### Comparison of point defects in crystals that contain nitrogen by distance to the site's neighbours, change in volume per atom and density of states near the Fermi level

Below are the distance to the site's neighbours, change in volume per atom and density of states near the Fermi level of 15 point defects in crystals that contain nitrogen, obtained from PBEsol calculations in Quantum ESPRESSO.

| crystal | crystal structure | defect | mean distance to neighbours (Å) | change in volume (%) | DOS within 0.4 eV of the Fermi level (states/eV per atom) |
|---|---|---|---|---|---|
| TiNbN2 | P3m1 | 12.5% C | 2.0267 | 1.4 | 0.64 |
| Sc8CN3 | R-3m | Ta-doped, cell of 24 atoms | 2.1451 | -1.6 | 0.66 |
| Hf2Ti3N5 | I4/mmm | 10% O | 2.1631 | 0.2 | 0.38 |
| Nb3CN2 | P-6m2 | Mo-doped, cell of 24 atoms | 2.2073 | -0.8 | 0.34 |
| WN | WC type | 5.56% Mo | 2.2092 | 0.0 | 0.50 |
| TaNb2CN2 | Imm2 | 10% Hf, +1.5% biaxial strain in the (001) plane | 2.2280 | 0.2 | 0.37 |
| ZrHfN2 | P4/mmm | H-doped, cell of 32 atoms | 2.2694 | -0.1 | 0.31 |
| ZrNbN2 | Pmma | 6.25% O | 2.2700 | 0.1 | 0.38 |
| Ti2CN | R-3m | 25% P | 2.2837 | 7.3 | 0.34 |
| B4AsN3 | Pmm2 | 25% Ge | 2.3039 | 48.7 | 0.11 |
| AlGa2InAs2N2 | Pmm2 | 12.5% Hg | 2.3660 | 1.7 | 0.18 |
| W2MoN3 | P-62c | Sn-doped, cell of 36 atoms | 2.3936 | 2.7 | 0.45 |
| NbN | WC type | 5.56% Bi | 2.4199 | 2.2 | 0.13 |
| AlIn2AsN2 | Pm | Pb-doped, cell of 24 atoms | 2.5116 | 7.3 | 0.12 |
| HfTiN | Cmmm | 25% Pb | 2.5219 | 2.9 | 0.55 |

Crystals with a larger distance to the site's neighbours tend to have a larger change in volume per atom as well. The trend does not hold for H-doped ZrHfN2 relative to TiNbN2 with 12.5% C. The distance to the site's neighbours is larger for H-doped ZrHfN2 (2.2694 Å) than for TiNbN2 with 12.5% C (2.0267 Å), while the change in volume per atom is smaller for H-doped ZrHfN2 (-0.1 %) than for TiNbN2 with 12.5% C (1.4 %).

The same irregularity appears for NbN with 5.56% Bi relative to Ti2CN with 25% P: a larger distance to the site's neighbours of 2.4199 Å, compared with 2.2837 Å, goes with a smaller change in volume per atom of 2.2 %, compared with 7.3 %. Averaged over the 3 crystals that contain arsenic, the change in volume per atom is 19.2 %, against 1.2 % for the rest.